## Films that contain titanium: calculated work function and surface energy

I ran PBE calculations in VASP for 13 films that contain titanium, and the table below gives the work function and surface energy that came out of them.

```
crystal	crystal structure	film	work function (eV)	surface energy (J/m²)
TiIrO4(010)	Cmmm	13.1 Å	5.934	0.79
TiRe(010)	Cmmm	18.2 Å	4.751	2.53
TiRe2Mo(110)	Heusler	8.8 Å	4.700	2.99
TiSi2(100)	Cmcm	8.9 Å	4.486	1.98
TiNiSiGe(100)	Pmn2_1	5.8 Å	4.441	1.18
TiZn(110)	CsCl type	4.4 Å	4.302	1.68
TiGe2(100)	Fddd	3.8 Å	4.083	1.36
TiAl4(11-20)	R-3m	5.9 Å	3.923	1.15
TiNb2MoN4(11-20)	P-6m2	5.8 Å	3.640	2.33
TiAg(100)	P4/nmm	5.8 Å	3.616	1.56
ZrTiInN(11-20)	P-6m2	4.8 Å	3.589	1.55
ZrTiSi4(110)	F222	4.3 Å	3.566	1.74
Hf2Ti2CN3(11-20)	R-3m	6.3 Å	3.473	2.85
```

The work function ranges from 3.473 eV for Hf2Ti2CN3(11-20) up to 5.934 eV for TiIrO4(010). The surface energy and the work function do not seem to be connected in any obvious way here. The 3 crystals that contain nitrogen have a mean work function of 3.567 eV, while the others average 4.380 eV.